### Table of mean nearest-neighbour distance and formation energy for crystals that contain silicon

Listed here are 12 crystals that contain silicon with their mean nearest-neighbour distance and formation energy, as calculated with optB86b-vdW in VASP 6.6.1.

| crystal | structure | mean nearest-neighbour distance (Å) | formation energy (eV/atom) |
|---|---|---|---|
| MgSi2GeN4 | I-4 | 1.8769 | -0.80 |
| SiC | wurtzite | 1.8904 | -0.28 |
| HfSiC2 | P6_3mc | 1.9721 | -0.07 |
| SiC | NiAs type | 2.0383 | 0.50 |
| Be2SiSnP4 | I-4 | 2.2283 | -0.32 |
| CoNi2Si6 | Immm | 2.3193 | -0.41 |
| NiSi | Pmmn | 2.3469 | -0.45 |
| Pt2SiGe | P2_1/m | 2.4573 | -0.56 |
| Pt2Si | antifluorite | 2.4768 | -0.65 |
| HfTiTa2Si8 | P2 | 2.5666 | -0.49 |
| MoSiGe | P3_212 | 2.6156 | -0.25 |
| HfTiSiGe | Pmmm | 2.6396 | -0.48 |

Between mean nearest-neighbour distance and formation energy there is no evident link in these data. Taking only the 3 crystals that contain carbon, I get a mean formation energy of 0.05 eV/atom. For the rest the mean is -0.49 eV/atom.